Computed layer spacing and interlayer binding energy for a set of sheets that contain sulfur

For 8 sheets that contain sulfur, the layer spacing and interlayer binding energy were calculated with PET-OMAD-S+D3(BJ). The program used was UPET. The table below shows the results.

```
crystal	form	layer spacing (Å)	binding energy of the two layers (J/m²)
SiSeS	turned 180°, Se over Si	5.717	0.5202
GaS	parallel, S over S	8.068	0.2985
In2S3	parallel, S over S	9.367	0.3231
Bi2S3	parallel, S over a deeper S	8.945	0.5441
SnS2	turned 180°, S over Sn	5.616	0.4638
MoS2	turned 180°, S over Mo	5.847	0.8416
BiSbTe2S	turned 180°, Te over S	9.612	0.6496
WS2	parallel, S over S	6.453	0.6198
```

The largest layer spacing in the table belongs to BiSbTe2S (9.612 Å), and the smallest to SnS2 (5.616 Å). There is no clear trend linking the layer spacing to the interlayer binding energy in this set of crystals.